Table of Poisson's ratio, maximum zone-centre phonon frequency without LO shift and transverse speed of sound for crystals that contain palladium

This table gives the Poisson's ratio, maximum zone-centre phonon frequency without LO shift and transverse speed of sound for 9 crystals that contain palladium. The values come from calculations with MACE-MPA-0, done in MACE 0.3.16.

| crystal | structure | Poisson's ratio | max. phonon at Γ, no LO shift (cm⁻¹) | transverse speed of sound (km/s) |
|---|---|---|---|---|
| NiPdGe2 | P4mm | 0.3904 | 212 | 1.70 |
| NiPdGe | Amm2 | 0.3722 | 275 | 2.12 |
| Ti2CoPdSi4 | Pm | 0.3370 | 338 | 2.98 |
| FeCo2Pd3 | Pmm2 | 0.3247 | 214 | 2.62 |
| Ni3Pd | Pmmm | 0.3199 | 243 | 2.83 |
| CoNiPd | P-6m2 | 0.3179 | 242 | 2.71 |
| NiPdSi2 | P2_1/m | 0.3160 | 352 | 3.11 |
| FeNiPdPt | Pmmm | 0.3116 | 214 | 2.57 |
| Co3PdSi3Ge | Pm | 0.3059 | 373 | 3.20 |

Most crystals with a higher maximum zone-centre phonon frequency without LO shift also have a higher transverse speed of sound. The rule is not strict. NiPdGe and FeCo2Pd3 go against this tendency. The maximum zone-centre phonon frequency without LO shift of NiPdGe is higher, 275 cm⁻¹ against 214 cm⁻¹. Yet its transverse speed of sound is lower, 2.12 km/s against 2.62 km/s. Compare NiPdGe2 with FeCo2Pd3. Their values of maximum zone-centre phonon frequency without LO shift are close, at 212 cm⁻¹ and 214 cm⁻¹. Their values of transverse speed of sound are not: 1.70 km/s and 2.62 km/s.